Below are the net spin moment per atom and volume per atom of 10 crystals of space group I4/m. They were calculated with VASP, using r2SCAN. Mean atomic masses were taken from the formulas and did not come from the calculations.

| crystal | net moment per atom (μB) | volume per atom (Å³) | mean atomic mass (u) |
|---|---|---|---|
| Co2NiPt12 | 0.7 | 14.7 | 167.83 |
| NiPt4 | 0.5 | 14.6 | 167.80 |
| Hf4CrN5 | 0.3 | 11.2 | 83.60 |
| CuPb2TeO6 | 0.1 | 12.9 | 70.15 |
| Sr2NiReO6 | 0.3 | 12.2 | 51.61 |
| Zr4CrN5 | 0.3 | 11.6 | 48.69 |
| Sr2ZrRuO6 | 0.2 | 13.0 | 46.35 |
| Sr2CuTeO6 | 0.1 | 12.6 | 46.24 |
| Sr2NiSO6 | 0.2 | 10.7 | 36.20 |
| CrHO2 | 0.8 | 9.9 | 21.25 |

Co2NiPt12 had the largest volume per atom in the table (14.7 Å³), and CrHO2 had the smallest volume per atom (9.9 Å³). A higher mean atomic mass generally went together with a larger volume per atom. Against this tendency, the volume per atom of Hf4CrN5 (11.2 Å³) was smaller than that of Sr2ZrRuO6 (13.0 Å³), even though its mean atomic mass was higher (83.60 u against 46.35 u).